## Results for crystals that contain silicon: band gap and effective electron mass

Calculations with revPBE in GPAW give the band gap and effective electron mass of 7 crystals that contain silicon, collected in the table. Prior relaxation of the structures used r2SCAN. The mean atomic mass is not a calculated result but follows from the chemical formula.

```
crystal     structure  band gap (eV)  electron mass (mₑ)  mean atomic mass (u)
Si3SnO8          Fmm2           3.65               0.878                  27.6
Si3GeO8          Fmm2           4.96               0.621                  23.7
SiGeO4           Fmmm           4.21               0.569                  27.5
SnSiO4           Fmmm           2.40               0.552                  35.1
SnSiO4           Pmma           2.46               0.523                  35.1
Tl6SiGeF14       Cmmm           3.59               0.486                  72.4
SiC              P3m1           2.01               0.486                  20.0
```

A larger effective electron mass mostly goes with a larger band gap. The trend does not hold for SnSiO4 (Fmmm) and Tl6SiGeF14. Although the effective electron mass of SnSiO4 (Fmmm) is larger (0.552 mₑ versus 0.486 mₑ), its band gap, 2.40 eV, is smaller than that of Tl6SiGeF14, 3.59 eV.